Below are the lattice parameter a and Debye temperature of 12 crystals with the rock-salt structure, obtained from MACE-MPA-0 calculations in MACE.

| crystal | a (Å) | elastic Debye temperature (K) |
|---|---|---|
| VC | 4.16 | 927 |
| GaN | 4.26 | 618 |
| CdO | 4.77 | 325 |
| PaN | 4.96 | 335 |
| ScSe | 5.46 | 335 |
| CdS | 5.51 | 279 |
| CdSe | 5.74 | 229 |
| SnSe | 6.05 | 202 |
| InSb | 6.12 | 177 |
| CdTe | 6.14 | 180 |
| YSb | 6.22 | 262 |
| InTe | 6.30 | 161 |

Crystals with a larger lattice parameter a tend to have a lower Debye temperature. Compared with SnSe, YSb has a larger lattice parameter a (6.22 Å against 6.05 Å) but a higher Debye temperature (262 K against 202 K), contrary to the trend. The lowest Debye temperature, 161 K, belongs to InTe, and the highest, 927 K, to VC. The Debye temperature decreases steadily down the group in CdO 325 K, CdS 279 K, CdSe 229 K, CdTe 180 K.